Worked example: band gaps for crystals of three elements

This exercise uses calculated data for 15 crystals of three elements. The table gives band gaps, obtained with HSE03 in the unnamed code. The crystal structures were relaxed beforehand with PBE. The mean atomic masses require no calculation. They are taken from the formulas.

| crystal | mean atomic mass (u) | band gap (eV) |
|---|---|---|
| CaZnO2 (P-6m2) | 34.36 | 1.96 |
| YAlO3 (cubic perovskite) | 32.78 | 4.10 |
| NaNbO3 (R-3) | 32.78 | 5.35 |
| GdTaO4 (P2/c) | 67.03 | 5.36 |
| HfSi3C4 (P3m1) | 38.85 | 1.67 |
| SrGeO3 (R32) | 41.65 | 2.63 |
| Zn2SnO4 (Pbam) | 44.78 | 2.56 |
| AlB2N3 (R3) | 15.10 | 6.02 |
| ZrTi3O8 (P2/m) | 30.23 | 3.21 |
| SrTiO3 (I4/mcm) | 36.70 | 3.11 |
| ZrSiO4 (F-43m) | 30.55 | 6.11 |
| Li7InO4 (C2/m) | 18.95 | 1.29 |
| AlBP2 (P3m1) | 24.93 | 0.98 |
| SrRuO3 (Pnma) | 47.34 | 0.00 |
| GaInO3 (Cm) | 46.51 | 2.53 |

Does the band gap follow the mean atomic mass? For these crystals, no clear pattern emerges. Two crystals can match in the mean atomic mass and still differ in the band gap. For ZrTi3O8 and ZrSiO4 the mean atomic masses are 30.23 u and 30.55 u. The band gaps are 3.21 eV and 6.11 eV.